# Effective electron mass and effective hole mass across crystals of four elements

For 11 crystals of four elements, effective electron mass and effective hole mass were calculated with vdW-DF-cx, using VASP 6.6.1. The results are tabulated below. Before this step, each structure was relaxed with r2SCAN. Mean atomic mass follows directly from composition and needs no calculation.

```json
[
  {"crystal": "GaCd2AgSe4", "structure": "I-42m", "electron mass (mₑ)": 0.05, "mean atomic mass (u)": 89.8, "hole mass (mₑ)": 0.13},
  {"crystal": "AlCd2AgSe4", "structure": "I-42m", "electron mass (mₑ)": 0.09, "mean atomic mass (u)": 84.4, "hole mass (mₑ)": 0.30},
  {"crystal": "Zn2AlAgTe4", "structure": "I-42m", "electron mass (mₑ)": 0.09, "mean atomic mass (u)": 97.0, "hole mass (mₑ)": 0.22},
  {"crystal": "YScIn2N4", "structure": "Cm", "electron mass (mₑ)": 0.15, "mean atomic mass (u)": 52.4, "hole mass (mₑ)": 0.56},
  {"crystal": "Ca2AlAgTe4", "structure": "I-42m", "electron mass (mₑ)": 0.20, "mean atomic mass (u)": 90.7, "hole mass (mₑ)": 2.14},
  {"crystal": "Sc3Al2InN6", "structure": "Cm", "electron mass (mₑ)": 0.45, "mean atomic mass (u)": 32.3, "hole mass (mₑ)": 0.58},
  {"crystal": "Sc3AlIn2N6", "structure": "C2/m", "electron mass (mₑ)": 0.48, "mean atomic mass (u)": 39.6, "hole mass (mₑ)": 0.69},
  {"crystal": "Ca3HfGeO7", "structure": "I4mm", "electron mass (mₑ)": 0.53, "mean atomic mass (u)": 40.3, "hole mass (mₑ)": 1.32},
  {"crystal": "Ba3HfGeO7", "structure": "I4mm", "electron mass (mₑ)": 0.60, "mean atomic mass (u)": 64.6, "hole mass (mₑ)": 5.35},
  {"crystal": "HfInCuO4", "structure": "Imma", "electron mass (mₑ)": 0.62, "mean atomic mass (u)": 60.1, "hole mass (mₑ)": 1.94},
  {"crystal": "SrCa2P2O8", "structure": "R-3m", "electron mass (mₑ)": 1.52, "mean atomic mass (u)": 27.5, "hole mass (mₑ)": 1.93}
]
```

The largest effective hole mass in the table belongs to Ba3HfGeO7 (5.35 mₑ), the smallest to GaCd2AgSe4 (0.13 mₑ). As a rule, the effective electron mass is larger in crystals whose effective hole mass is larger. The tendency does not hold for Ca2AlAgTe4 and Ca3HfGeO7. Despite a larger effective hole mass (2.14 mₑ against 1.32 mₑ), Ca2AlAgTe4 has a smaller effective electron mass, 0.20 mₑ against 0.53 mₑ. The effective hole mass of HfInCuO4 and SrCa2P2O8 is almost equal, 1.94 mₑ and 1.93 mₑ. Their effective electron mass differs clearly: 0.62 mₑ against 1.52 mₑ.